# Formation energy and mean nearest-neighbour distance calculated for crystals that contain silicon

We calculated the formation energy and mean nearest-neighbour distance of 12 crystals that contain silicon with rev-vdW-DF2, using CP2K, and collect the results in the table below. The mean atomic mass is included for reference and is fixed by the formula, independent of the calculations.

| crystal | structure | mean atomic mass (u) | formation energy (eV/atom) | mean nearest-neighbour distance (Å) |
|---|---|---|---|---|
| Si6SnC | P-42m | 37 | 0.32 | 2.18 |
| TaSiAs | P4/nmm | 95 | -0.48 | 2.62 |
| TiNbSi4 | F222 | 42 | -0.50 | 2.55 |
| Si4Ge3Sn2C3 | P3m1 | 50 | 0.36 | 2.15 |
| SiGe4Sn3 | P-43m | 84 | 0.07 | 2.56 |
| LaAlSi | I4_1md | 65 | -0.70 | 2.72 |
| Si9Ge2C | P3m1 | 34 | 0.19 | 2.26 |
| Si3C5 | P3m1 | 18 | 0.22 | 1.77 |
| Si4GePb2C5 | P3m1 | 55 | 0.39 | 2.02 |
| Si2SnTe8C | P3m1 | 101 | 0.74 | 2.46 |
| Si6GeC5 | P3m1 | 25 | -0.07 | 1.94 |
| NbSi5Ge3C3 | P3m1 | 41 | 0.17 | 2.17 |

The mean nearest-neighbour distance and the mean atomic mass are positively correlated: where the mean nearest-neighbour distance is larger, the mean atomic mass is usually higher too. Comparing Si9Ge2C and Si4GePb2C5 shows a deviation from this behaviour, since Si9Ge2C combines a larger mean nearest-neighbour distance (2.26 Å against 2.02 Å) with a mean atomic mass that is lower (34 u against 55 u).

With a mean nearest-neighbour distance of 2.72 Å, LaAlSi stands at the upper end of the range, while Si3C5, at 1.77 Å, marks the lower end. TiNbSi4 and SiGe4Sn3 have nearly the same mean nearest-neighbour distance (2.55 Å and 2.56 Å) but clearly different values of the mean atomic mass (42 u and 84 u).